## Calculated formation energy, maximum zone-centre phonon frequency without LO shift and volume per atom for crystals of space group Immm

The table below covers 11 crystals of space group Immm. The formation energy, maximum zone-centre phonon frequency without LO shift and volume per atom in it were calculated with PET-OMat-S, using UPET.

```json
[
  {"crystal": "Mn2Fe3", "formation energy (eV/atom)": 0.0289, "max. phonon at Γ, no LO shift (cm⁻¹)": 259.69, "volume per atom (Å³)": 11.2},
  {"crystal": "TaNb2C3", "formation energy (eV/atom)": -0.5668, "max. phonon at Γ, no LO shift (cm⁻¹)": 608.70, "volume per atom (Å³)": 11.4},
  {"crystal": "YSc4N5", "formation energy (eV/atom)": -1.8952, "max. phonon at Γ, no LO shift (cm⁻¹)": 623.27, "volume per atom (Å³)": 12.2},
  {"crystal": "TiVSi2", "formation energy (eV/atom)": -0.4212, "max. phonon at Γ, no LO shift (cm⁻¹)": 401.42, "volume per atom (Å³)": 13.8},
  {"crystal": "Pd3Ir2", "formation energy (eV/atom)": 0.1406, "max. phonon at Γ, no LO shift (cm⁻¹)": 201.51, "volume per atom (Å³)": 14.9},
  {"crystal": "ZrNbSi2", "formation energy (eV/atom)": -0.4487, "max. phonon at Γ, no LO shift (cm⁻¹)": 370.70, "volume per atom (Å³)": 17.1},
  {"crystal": "Ga4Mo", "formation energy (eV/atom)": 0.1011, "max. phonon at Γ, no LO shift (cm⁻¹)": 292.77, "volume per atom (Å³)": 17.6},
  {"crystal": "Cu5Br2Cl3", "formation energy (eV/atom)": -0.2805, "max. phonon at Γ, no LO shift (cm⁻¹)": 173.16, "volume per atom (Å³)": 17.8},
  {"crystal": "PtGe2Te3", "formation energy (eV/atom)": -0.0941, "max. phonon at Γ, no LO shift (cm⁻¹)": 134.62, "volume per atom (Å³)": 24.8},
  {"crystal": "Pb3SeS2", "formation energy (eV/atom)": -0.5514, "max. phonon at Γ, no LO shift (cm⁻¹)": 190.53, "volume per atom (Å³)": 28.1},
  {"crystal": "HgPb2Te3", "formation energy (eV/atom)": -0.2511, "max. phonon at Γ, no LO shift (cm⁻¹)": 100.16, "volume per atom (Å³)": 33.3}
]
```

Among these crystals, HgPb2Te3 has the largest volume per atom, 33.3 Å³, while Mn2Fe3 has the smallest, 11.2 Å³. There's a tendency here in the other direction. Where the volume per atom is larger, the maximum zone-centre phonon frequency without LO shift is usually lower. If you compare TiVSi2 with Mn2Fe3, it goes against the trend. TiVSi2 has the larger volume per atom (13.8 Å³ against 11.2 Å³), and still its maximum zone-centre phonon frequency without LO shift (401.42 cm⁻¹) is higher than that of Mn2Fe3 (259.69 cm⁻¹). For Mn2Fe3 and TaNb2C3 the volume per atom hardly differs (11.2 Å³ and 11.4 Å³), while the maximum zone-centre phonon frequency without LO shift clearly does (259.69 cm⁻¹ and 608.70 cm⁻¹).